Summary: volume per atom and elastic constant C12 of crystals of space group Pm-3m that contain carbon

The table lists the volume per atom and elastic constant C12 of 11 crystals of space group Pm-3m that contain carbon, which I calculated with PBE in Quantum ESPRESSO.

```
crystal  volume per atom (Å³)  C12 (GPa)
Zr4CN3                 12.342        107
Ca3CO                  18.570         17
Ti4CN3                  9.705        114
ZrRu3C                 13.666        135
Y3PbC                  23.754         33
Ti3CdC                 15.235         66
Sc3PbC                 18.927         41
Ru3GaC                 12.974        126
La3PbC                 28.880         28
Ni3PbC                 12.356        118
Hf4CN3                 11.934        113
```

- The highest elastic constant C12 I found is that of ZrRu3C (135 GPa). The lowest elastic constant C12 is that of Ca3CO (17 GPa).
- Most crystals with a higher elastic constant C12 have a smaller volume per atom.
- One exception is ZrRu3C: its elastic constant C12 is higher than that of Hf4CN3 (135 GPa against 113 GPa), yet its volume per atom is larger (13.666 Å³ against 11.934 Å³).
- I find a further exception in Ca3CO and Y3PbC. For Ca3CO I get an elastic constant C12 of 17 GPa and a volume per atom of 18.570 Å³, whereas Y3PbC, with the higher elastic constant C12 of 33 GPa, has a volume per atom of 23.754 Å³, which is larger.
- The mean elastic constant C12 is 55 GPa for the 4 crystals that contain lead and 97 GPa for the remaining ones.